## Calculated work function and density of states near the Fermi level for films with (11-20) faces

Using Quantum ESPRESSO 7.5 and LDA, I worked out the work function and density of states near the Fermi level of 8 films with (11-20) faces. The results are gathered in the table. The structures themselves come from an earlier relaxation with PBEsol.

```
crystal          crystal structure                    film  work function (eV)  DOS within 0.2 eV of the Fermi level (states/eV per atom)
Y2C(11-20)                       –   7 Å, Y at the surface                 2.9                                                        0.9
Al3NiCu(11-20)                P3m1                   8.1 Å                 4.8                                                        0.3
ZnAu2Pd3(11-20)                  –  8 Å, Zn at the surface                 5.0                                                        0.6
NiTe2(11-20)             CdI2 type                   9.6 Å                 4.9                                                        0.6
Si3C(11-20)                   P3m1                  11.8 Å                 4.8                                                        0.2
ScB2(11-20)                 P6/mmm                   7.8 Å                 3.9                                                        0.4
LaAl2Ge2(11-20)                  –  8 Å, La at the surface                 3.9                                                        0.5
CaSi2(11-20)             CdI2 type                   9.7 Å                 4.2                                                        0.3
```

If I sort the table by work function, ZnAu2Pd3(11-20) comes out on top at 5.0 eV and Y2C(11-20) at the bottom at 2.9 eV. The work function tells me little about the density of states near the Fermi level here. The two do not seem to be related in any clear way.